For each of 17 crystals that contain silicon, the table gives the volume per atom, density of states near the Fermi level and maximum zone-centre phonon frequency without LO shift as calculated with PBEsol in VASP.

| crystal | structure | volume per atom (Å³) | DOS within 0.2 eV of the Fermi level (states/eV per atom) | max. phonon at Γ, no LO shift (cm⁻¹) |
|---|---|---|---|---|
| SrSi2Sn2 | P-3m1 | 26.0 | 0.3 | 268.1 |
| Ca3Al2Si2 | Immm | 23.8 | 0.3 | 426.4 |
| SiSn | rock salt | 21.7 | 0.5 | 201.9 |
| NaAlSi | P4/nmm | 20.5 | 0.1 | 399.6 |
| Si5Sn2C | P-42m | 20.0 | 0.3 | 559.3 |
| AuSiAs | half-Heusler | 19.4 | 0.3 | 177.1 |
| ZrTaSi2 | R-3m | 17.8 | 0.6 | 370.9 |
| LaRhSi3 | I4mm | 17.6 | 0.4 | 369.1 |
| CaRh2Si2 | I4/mmm | 16.3 | 0.3 | 422.7 |
| ZrWSi | Ima2 | 16.3 | 0.5 | 425.8 |
| LaCo2Si2 | I4/mmm | 15.6 | 0.8 | 388.1 |
| NiPd2Si6 | I4/mmm | 14.9 | 0.3 | 354.6 |
| Pd2SiGe | P4mm | 14.7 | 0.3 | 303.7 |
| TiPtSi2 | Pmmm | 13.9 | 0.5 | 366.7 |
| TiSi2 | I4/mmm | 13.9 | 0.8 | 327.2 |
| TiNiSi2 | P4/mmm | 12.4 | 0.5 | 410.9 |
| MoSiN2 | P4/mmm | 9.7 | 0.6 | 473.9 |

At the top of the maximum zone-centre phonon frequency without LO shift range is Si5Sn2C with 559.3 cm⁻¹, and at the bottom is AuSiAs with 177.1 cm⁻¹. Knowing the maximum zone-centre phonon frequency without LO shift of a crystal in this set says little about its volume per atom. The maximum zone-centre phonon frequency without LO shift hardly differs between Ca3Al2Si2 (426.4 cm⁻¹) and ZrWSi (425.8 cm⁻¹), while the volume per atom does: 23.8 Å³ against 16.3 Å³.